Crystals that contain oxygen: band gaps

Band gaps, calculated with rSCAN in VASP, for 8 crystals that contain oxygen. Values are below. Relaxation was done separately, with r2SCAN. The mean atomic mass column comes from the formula, not from the calculations.

```
crystal,structure,band gap (eV),mean atomic mass (u)
ZrHf3C3O,Pmmm,0.0,84.8
AlRuBi2O6,R-3m,0.0,64.2
ZrNbPb2O6,P4mm,0.0,69.5
TaWO4,Pmmm,0.0,71.5
WSnO5,Pm,2.0,54.6
ZrTiO4,Pmmm,2.2,33.8
GeO2,P4_12_12,4.1,34.9
BaWO4,I4_1/a,5.1,64.2
```

Band gap and mean atomic mass tend to move in opposite directions here. There are exceptions. BaWO4 is an exception with respect to ZrTiO4. Its band gap is larger (5.1 eV against 2.2 eV), but its mean atomic mass is higher (64.2 u against 33.8 u).